The table lists 8 crystals that contain scandium with their Young's modulus, maximum zone-centre phonon frequency without LO shift and minimum optical phonon frequency, all calculated with PET-OMat-S in UPET 0.3.1.

| crystal | Young's modulus (GPa) | max. phonon at Γ, no LO shift (cm⁻¹) | min. optical phonon at Γ (cm⁻¹) |
|---|---|---|---|
| Li2Sc2Sn (P4/mbm) | 44.84 | 464.95 | 71 |
| ScCd2 (I4_1/amd) | 50.48 | 197.30 | 48 |
| Sc2SiPb (Pmn2_1) | 98.44 | 302.56 | 59 |
| Sc2GaFe3 (P6_3/mmc) | 142.28 | 287.54 | 105 |
| ScGa5N6 (P-4m2) | 208.26 | 698.60 | 86 |
| YSc2Al2N5 (R-3m) | 294.15 | 677.04 | 92 |
| ScTaC2 (P6_3/mmc) | 306.04 | 617.22 | 93 |
| Sc5ZrN6 (C2/m) | 378.40 | 613.22 | 198 |

Sorting by Young's modulus roughly sorts by minimum optical phonon frequency as well, in the same direction. This does not hold for YSc2Al2N5 against Sc2GaFe3. With 294.15 GPa its Young's modulus is higher than the 142.28 GPa of Sc2GaFe3, but its minimum optical phonon frequency is lower: 92 cm⁻¹ compared with 105 cm⁻¹.

Of the crystals in the table, Sc5ZrN6 has the highest minimum optical phonon frequency, 198 cm⁻¹, and ScCd2 the lowest, 48 cm⁻¹. Split by whether they contain nitrogen, the crystals give mean minimum optical phonon frequencies of 125 cm⁻¹ (the 3 that do) and 75 cm⁻¹ (the rest).